## Films with (11-20) faces that contain germanium: band gap, ionisation energy and electron affinity

The table lists the band gap, ionisation energy and electron affinity of 7 films with (11-20) faces that contain germanium. All values were calculated with PBE in VASP 6.6.1.

| crystal | crystal structure | film | band gap (eV) | ionisation energy (eV) | electron affinity (eV) |
|---|---|---|---|---|---|
| CdGe2Te3(11-20) | – | 13 Å, Cd at the surface | 0.45 | 4.684 | 4.2 |
| GeTe(11-20) | R3m | 10.6 Å | 0.64 | 4.839 | 4.2 |
| Ge3Sn(11-20) | R3m | 6.4 Å, H-capped | 0.91 | 4.668 | 3.8 |
| Si5Ge(11-20) | P3m1 | 7.8 Å, H-capped | 1.24 | 4.722 | 3.5 |
| SiGe3(11-20) | R3m | 6.0 Å, H-capped | 1.35 | 4.675 | 3.3 |
| Ge(11-20) | P6_3/mmc | 6.0 Å, H-capped | 1.86 | 4.986 | 3.1 |
| NaGeN(11-20) | P6_3mc | 9.3 Å | 0.94 | 3.096 | 2.2 |

Of all entries, Ge(11-20) has the largest band gap (1.86 eV). CdGe2Te3(11-20) has the smallest (0.45 eV). There is a tendency for the electron affinity to decrease as the band gap increases. The tendency does not hold for SiGe3(11-20) and NaGeN(11-20). Although the band gap of SiGe3(11-20) is larger (1.35 eV against 0.94 eV), its electron affinity is larger (3.3 eV against 2.2 eV).